Here are 13 crystals of space group P3m1 that contain chlorine. We calculated their elastic constant C33, mean nearest-neighbour distance and formation energy with PET-MAD-S 1.6+D3(BJ), using UPET.

| crystal | C33 (GPa) | mean nearest-neighbour distance (Å) | formation energy (eV/atom) |
|---|---|---|---|
| Zn2NCl | 75 | 2.031 | -0.480 |
| CuAgBrCl | 72 | 2.395 | -0.510 |
| TiAsCl | 59 | 2.489 | -1.126 |
| CuBiPCl | 58 | 2.339 | -0.298 |
| CuBiSbCl | 57 | 2.551 | -0.218 |
| CuBiAsCl | 38 | 2.442 | -0.288 |
| Mg2BrCl3 | 31 | 2.530 | -2.141 |
| Ag4I3Cl | 30 | 2.782 | -0.465 |
| Zn3CdBr2Cl6 | 27 | 2.534 | -1.333 |
| Zn2BrCl3 | 26 | 2.488 | -1.335 |
| ZnCd3Br2Cl6 | 26 | 2.624 | -1.351 |
| Cd2BrCl3 | 25 | 2.666 | -1.372 |
| Ca2BrCl3 | 20 | 2.768 | -2.718 |

Put the elastic constant C33 next to the mean nearest-neighbour distance. Mostly, when one goes up, the other goes down. But look at CuBiSbCl and Zn2BrCl3. CuBiSbCl has the higher elastic constant C33, 57 GPa against 26 GPa. Yet its mean nearest-neighbour distance is larger: 2.551 Å against 2.488 Å. Put Ag4I3Cl and ZnCd3Br2Cl6 side by side as well. Elastic constant C33: 30 GPa for Ag4I3Cl, 26 GPa for ZnCd3Br2Cl6. So Ag4I3Cl is the one with the higher elastic constant C33. Mean nearest-neighbour distance: 2.782 Å for Ag4I3Cl, 2.624 Å for ZnCd3Br2Cl6. Here the mean nearest-neighbour distance of Ag4I3Cl is the larger one. Mean elastic constant C33: 56 GPa for the 4 crystals that contain copper, 35 GPa for the others.